A comparison of elastic constant C33, elastic constant C11 and mean nearest-neighbour distance across crystals of space group P4/mmm

The elastic constant C33, elastic constant C11 and mean nearest-neighbour distance shown below were computed for 8 crystals of space group P4/mmm using PET-MAD-S 1.6 in UPET 0.3.1.

```
crystal,C33 (GPa),C11 (GPa),mean nearest-neighbour distance (Å)
Cs2IBr,27.39,27.28,3.838
CsRbClF,46.93,27.56,3.129
LiCu4Bi2P,99.07,49.14,2.476
MoTeS6,158.28,66.42,2.355
Ba3ZnP2S,92.37,66.75,2.735
LaIn2Sn,62.55,74.24,3.323
NbAl6W,303.24,216.41,2.693
ZrHfC2,462.27,418.80,2.339
```

The mean nearest-neighbour distance ranges from 2.339 Å for ZrHfC2 to 3.838 Å for Cs2IBr. The elastic constant C33 and the mean nearest-neighbour distance broadly move in opposite directions: where the elastic constant C33 is higher, the mean nearest-neighbour distance is usually smaller. An example of an exception is provided by LaIn2Sn and CsRbClF. The elastic constant C33 is higher for LaIn2Sn (62.55 GPa) than for CsRbClF (46.93 GPa), but the mean nearest-neighbour distance is larger for LaIn2Sn, at 3.323 Å against 3.129 Å.

These results do not establish that each crystal can actually be made. Some of the structures considered exist only on paper.